For 11 crystals of space group R3m that contain germanium, we calculated the mean nearest-neighbour distance and density with PET-MAD-S 1.6, using UPET 0.3.1. The results are collected in the following table. Unlike the other columns, the mean atomic mass is simply worked out from the formula.

```
crystal	mean nearest-neighbour distance (Å)	mean atomic mass (u)	density (g/cm³)
HfCoSi2Ge2	2.385	73	7.536
LiSiGe	2.519	36	3.069
SiGe2Sn	2.464	73	4.848
SiGe5C2	2.121	52	5.172
Si2GeN4	1.840	26	5.014
TiGe2N4	1.934	36	5.760
ZnGeSb2	2.625	95	5.506
GeC	1.977	42	5.896
GeSn5C2	2.417	86	6.456
GeSnTeS	2.760	88	5.324
ZnGeAs2	2.422	72	5.238
```

On the whole, a larger mean nearest-neighbour distance tends to come with a higher mean atomic mass. LiSiGe and HfCoSi2Ge2 go against this tendency. With a mean nearest-neighbour distance of 2.519 Å, LiSiGe is above HfCoSi2Ge2 (2.385 Å), while the mean atomic mass of LiSiGe, 36 u, is lower than that of HfCoSi2Ge2, 73 u. Of all crystals here, Si2GeN4 comes out with the smallest mean nearest-neighbour distance, 1.840 Å. At the other end is GeSnTeS, with 2.760 Å.